**Tabulated degree of spin polarisation near the Fermi level, maximum atomic spin moment and Fermi velocity for crystals that contain iron**

Each of the 7 crystals that contain iron in the table has been treated with LDA (VWN) in FLEUR, and the degree of spin polarisation near the Fermi level, maximum atomic spin moment and Fermi velocity given there are the results of these calculations. Geometries were taken from an earlier relaxation with PBEsol.

| crystal | degree of spin polarisation (%) | max. spin moment of an atom (μB) | mean Fermi velocity (×10⁵ m/s) |
|---|---|---|---|
| MnFeCoPd (P4mm) | 40.66 | 2.596 | 2.053 |
| AlFe3 (Fm-3m) | 11.70 | 2.267 | 2.059 |
| Fe3Sn (Cu3Au type) | 68.13 | 2.153 | 2.168 |
| FeCo2Ni (Pmm2) | 43.19 | 2.310 | 2.378 |
| FeCo2Pt (Pmm2) | 45.37 | 2.669 | 2.524 |
| FeCo2Pd (Pmm2) | 66.32 | 2.609 | 2.551 |
| FePt (R-3m) | 46.13 | 2.832 | 4.270 |

The Fermi velocity ranges from 2.053 ×10⁵ m/s for MnFeCoPd to 4.270 ×10⁵ m/s for FePt. A higher Fermi velocity generally goes along with a larger maximum atomic spin moment in this table. Counter to this trend, the Fermi velocity of Fe3Sn (2.168 ×10⁵ m/s) is higher than that of MnFeCoPd (2.053 ×10⁵ m/s), and yet the maximum atomic spin moment of Fe3Sn (2.153 μB) is smaller than that of MnFeCoPd (2.596 μB).